Calculations with rev-vdW-DF2 in Quantum ESPRESSO gave the band gap and energy above the bulk of 9 sheets that contain germanium, which are collected in this table.

\begin{tabular}{lrrr}
\hline
crystal & form & band gap (eV) & energy above the bulk (J/m²) \\
\hline
GeSnTeS & 3 layers & 0.000 & 0.5 \\
VGe2As & 2 layers & 0.000 & 0.7 \\
Ge3SnAsS2Cl & 2 layers & 0.000 & 0.5 \\
GeBi2Te3Se & single layer & 0.169 & 0.4 \\
ScGeSbTe4 & single layer & 0.452 & 0.3 \\
GeC & 4 layers & 0.648 & 0.3 \\
GeP & 2 layers & 0.814 & 0.4 \\
Ge3SnSe4 & single layer & 1.095 & 0.4 \\
GeSnPCl & single layer & 1.123 & 0.3 \\
\hline
\end{tabular}

In most cases, a higher energy above the bulk went with a smaller band gap. Ge3SnSe4 and ScGeSbTe4 went against this. With an energy above the bulk of 0.4 J/m², Ge3SnSe4 exceeded ScGeSbTe4, at 0.3 J/m², yet the band gap of Ge3SnSe4 was 1.095 eV and thus larger than the 0.452 eV of ScGeSbTe4. Averaged over the 3 crystals that contain tellurium, the band gap was 0.207 eV. For the rest it was 0.613 eV.